### Results for crystals of three elements: Fermi velocity and density of states near the Fermi level

We calculate Fermi velocity and density of states near the Fermi level for 13 crystals of three elements with PBE, using FLEUR, and list them below. These calculations use structures relaxed earlier with PBEsol. The atomic mass column needs no calculation. Each value derives from the formula.

```
crystal  structure  mean Fermi velocity (×10⁵ m/s)  mean atomic mass (u)  DOS within 0.2 eV of the Fermi level (states/eV per atom)
Ga2PdPt     P4/mmm                             8.4                 110.2                                                        0.3
MnRu2Si    Heusler                             3.0                  71.3                                                        0.6
Al2CoRu    Heusler                             4.8                  53.5                                                        0.5
NiPtMo        Imm2                             4.2                 116.6                                                        0.7
GaMoAs        I4mm                             3.6                  80.2                                                        0.2
FeNiB2        Amm2                             3.2                  34.0                                                        0.4
Co2NiPt       P3m1                             3.6                  92.9                                                        0.9
V2FeAu      P4/mmm                             2.5                  88.7                                                        1.4
NiCuIr        P3m1                             2.8                 104.8                                                        1.2
HfMoC2        R-3m                             5.2                  74.6                                                        0.3
CoNiCu        P3m1                             3.1                  60.4                                                        1.0
ZrTiC2      P4/mmm                             4.9                  40.8                                                        0.2
TmInFe2    Heusler                             1.5                  98.9                                                        2.2
```

Across the table, densities of states near the Fermi level and Fermi velocities mostly move in opposite directions. Exceptions exist, among them NiPtMo and FeNiB2. The density of states near the Fermi level of NiPtMo is higher (0.7 states/eV per atom versus 0.4 states/eV per atom), while its Fermi velocity is higher (4.2 ×10⁵ m/s versus 3.2 ×10⁵ m/s).